Calculations with PET-OMAD-S in UPET 0.3.1 give the density and minimum optical phonon frequency for the 16 crystals of space group R-3m in the table below.

```
crystal     density (g/cm³)  min. optical phonon at Γ (cm⁻¹)
Al4SiC2                 2.7                            141.8
Ga4Cl7                  3.1                            −36.3
KYS2                    3.2                            102.5
Ti3SiS8                 3.2                             72.8
Mg3ZnSi2O8              4.0                            138.6
Ba2NCl                  5.0                             63.8
GeSn                    5.5                             37.6
La2PN                   6.0                            −67.0
Pb2NCl                  8.7                             51.4
TaNbP2                  8.8                           −180.0
PdRuO2                  8.9                            122.9
HgPbTe2                 9.2                             48.3
Zr2AlRh4As              9.3                            −25.8
Sr2AlCdHg4              9.5                             24.3
InHg                   10.7                             77.3
AlW2C                  12.9                             87.6
```

Of all the crystals in the table, AlW2C has the highest density, 12.9 g/cm³, and Al4SiC2 the lowest, 2.7 g/cm³. If we sort the crystals by minimum optical phonon frequency, their density follows no clear pattern. The mean density is 3.3 g/cm³ for the 3 crystals that contain silicon and 7.8 g/cm³ for all the others.

When you read the phonon frequencies below, look first for negative numbers. By convention these denote imaginary frequencies, which show that the structure in this form is not stable.